The table lists the calculated effective hole mass, band gap and density of 7 crystals that contain titanium, obtained with PW91 in GPAW 26.7.0.

```
crystal	structure	hole mass (mₑ)	band gap (eV)	density (g/cm³)
TiPbSO2	P4mm	0.508	1.04	6.205
HfTiSn2O6	Amm2	0.540	2.10	6.677
HfTiPb2O6	Amm2	0.560	2.81	8.757
TiO2	fluorite	0.577	1.13	4.708
HfTiGe2O6	Amm2	0.821	2.57	5.746
SrTiAl2O6	R32	1.379	1.87	4.558
TiSiO4	Cmmm	1.903	1.11	4.130
```

In general, the density is lower for crystals whose effective hole mass is larger. Against this tendency, HfTiPb2O6 has a larger effective hole mass than TiPbSO2 (0.560 mₑ and 0.508 mₑ) and still a higher density (8.757 g/cm³ and 6.205 g/cm³).

The volumes calculated with PW91 usually exceed measured ones slightly, so the densities are slightly underestimated.